Density of states near the Fermi level, work function and surface energy for a set of films with (10-10) faces that contain tellurium

We consider 12 films with (10-10) faces that contain tellurium. Their density of states near the Fermi level, work function and surface energy, given in the table, are results of PBEsol calculations carried out in Quantum ESPRESSO.

```
crystal         crystal structure    film  DOS within 0.2 eV of the Fermi level (states/eV per atom)  work function (eV)  surface energy (J/m²)
ZnCoTe2(10-10)              P-3m1  14.5 Å                                                        0.6               4.731                    0.4
ZnNiTe2(10-10)              P-3m1  14.6 Å                                                        0.6               4.809                    0.4
MnPdTe2(10-10)              P-3m1   3.6 Å                                                        0.6               4.691                    0.5
PtTe2(10-10)            CdI2 type   7.0 Å                                                        0.2               4.873                    0.5
MnNiTe2(10-10)              P-3m1  10.4 Å                                                        0.6               4.651                    0.5
PdTe2(10-10)            CdI2 type  10.5 Å                                                        0.3               4.857                    0.5
CrTe(10-10)             NiAs type  10.5 Å                                                        0.6               4.549                    0.6
PdTe(10-10)             NiAs type  14.4 Å                                                        0.5               4.834                    0.6
NiTe2(10-10)            CdI2 type   9.9 Å                                                        0.5               4.762                    0.6
NiTe(10-10)             NiAs type   3.4 Å                                                        0.7               4.375                    0.6
MnFeTe2(10-10)              P-3m1   3.5 Å                                                        1.1               4.566                    0.7
CrFeTe2(10-10)              P-3m1   6.9 Å                                                        1.0               4.556                    0.8
```

The work function and the density of states near the Fermi level tend to move in opposite directions: where the work function is larger, the density of states near the Fermi level is mostly lower. One exception is MnFeTe2(10-10). Its work function of 4.566 eV exceeds the 4.549 eV of CrTe(10-10), while its density of states near the Fermi level, at 1.1 states/eV per atom, is higher than that of CrTe(10-10), at 0.6 states/eV per atom.

The work function ranges from 4.375 eV for NiTe(10-10) to 4.873 eV for PtTe2(10-10). The 3 crystals that contain palladium have a mean work function of 4.794 eV, the others one of 4.652 eV. A comparison of CrTe(10-10) and MnFeTe2(10-10) is instructive. Their work functions nearly coincide, at 4.549 eV and 4.566 eV, while their densities of states near the Fermi level are 0.6 states/eV per atom and 1.1 states/eV per atom.